We calculated the shear modulus, mean nearest-neighbour distance, Debye temperature and Poisson's ratio of 12 crystals of two elements using PET-MAD-S 1.6 as implemented in UPET. The table below collects the values.

```
crystal             shear modulus (GPa)  mean nearest-neighbour distance (Å)  elastic Debye temperature (K)  Poisson's ratio
TeO3 (R-3c)                      108.92                                1.932                          600.1           0.1345
YB2 (P6/mmm)                     129.61                                2.180                          722.0           0.1421
WSi2 (I4/mmm)                    176.89                                2.595                          581.8           0.1642
YH2 (fluorite)                    47.21                                2.258                          481.9           0.2277
Mg3Sn (Cu3Au type)                28.64                                3.150                          331.8           0.2379
YZn (CsCl type)                   33.53                                3.090                          285.5           0.2761
Ge7Pb (Amm2)                      28.04                                2.506                          247.0           0.2800
TaW3 (Fm-3m)                     107.57                                2.771                          314.5           0.2827
RuGe (P2_13)                      66.48                                2.432                          352.7           0.3080
SiSn (rock salt)                  22.70                                2.828                          242.3           0.3309
Cu2O (Pn-3m)                       9.36                                1.837                          178.5           0.4643
Au2O (Pn-3m)                       0.47                                2.048                           25.1           0.4978
```

Broadly, the crystals with the higher shear moduli were also those with the higher Debye temperatures. The tendency did not hold for TaW3 and YH2. Although TaW3 had the higher shear modulus, 107.57 GPa against 47.21 GPa, its Debye temperature was lower (314.5 K against 481.9 K). Among these crystals, WSi2 had the highest shear modulus, at 176.89 GPa, and Au2O the lowest, at 0.47 GPa.